**Values of density and volume per atom in crystals that contain ruthenium**

What follows is a table of density and volume per atom for 19 crystals that contain ruthenium, computed with PBE in VASP. The mean atomic mass column did not need any calculation, since it comes straight from the chemical formula.

| crystal | structure | density (g/cm³) | volume per atom (Å³) | mean atomic mass (u) |
|---|---|---|---|---|
| GaIr4Ru | F-43m | 16.3 | 16.00 | 156.61 |
| HfRu | CsCl type | 13.6 | 17.07 | 139.78 |
| HgPt3Ru | P4mm | 11.8 | 24.86 | 177.38 |
| Ru2Mo | P6_3/mmc | 11.4 | 14.45 | 99.36 |
| Ru2Sn | P6/mmm | 10.7 | 16.54 | 106.95 |
| Ga4PtRu | F-43m | 10.3 | 15.48 | 95.84 |
| Ru3Si | P6_3/m | 10.1 | 13.62 | 82.82 |
| CuRu2 | cubic Laves | 9.9 | 14.89 | 88.56 |
| Ru3B2 | P6/mmm | 9.0 | 12.00 | 64.97 |
| Ru2C | F-43m | 8.8 | 13.45 | 71.38 |
| Ru4Sn | Pm-3m | 8.3 | 20.99 | 104.60 |
| NbRu2N3 | P4/mmm | 7.2 | 12.89 | 56.18 |
| AlRuN | C2/m | 7.2 | 10.87 | 47.35 |
| CsRu | Fd-3m | 7.1 | 27.20 | 116.99 |
| RbRu2 | P6/mmm | 5.7 | 28.10 | 95.87 |
| RuBrF3 | cubic perovskite | 5.4 | 14.57 | 47.59 |
| Mn2RuN3 | P-6m2 | 5.1 | 13.82 | 42.16 |
| KRu | CsCl type | 4.4 | 26.30 | 70.08 |
| RuSi4 | Pm-3m | 3.6 | 19.45 | 42.68 |

GaIr4Ru has the highest density in the table, at 16.3 g/cm³. The lowest density belongs to RuSi4, at 3.6 g/cm³. As a rough guide, the crystals whose mean atomic mass is higher are mostly also the ones whose density is higher. The tendency does not hold for CsRu and Ru3Si. Although CsRu has a higher mean atomic mass (116.99 u against 82.82 u), its density (7.1 g/cm³) is lower than that of Ru3Si (10.1 g/cm³). It may look odd that CsRu is less dense than Ru3Si when its atoms are heavier. The explanation is that they take up more room, 27.20 Å³ per atom against 13.62 Å³. Density is mean atomic mass over volume per atom, so the extra volume more than makes up for the extra mass. RbRu2 and Ru3B2 go against the trend as well. The mean atomic mass of RbRu2 is higher (95.87 u compared with 64.97 u), but its density (5.7 g/cm³) is lower than that of Ru3B2 (9.0 g/cm³). RbRu2 is less dense than Ru3B2 even with its heavier atoms. The whole explanation is volume: RbRu2 has 28.10 Å³ per atom, Ru3B2 has 12.00 Å³. Density being mean atomic mass over volume per atom, the larger volume decides it. PBE usually gives volumes slightly larger than measured ones, and so densities slightly too low.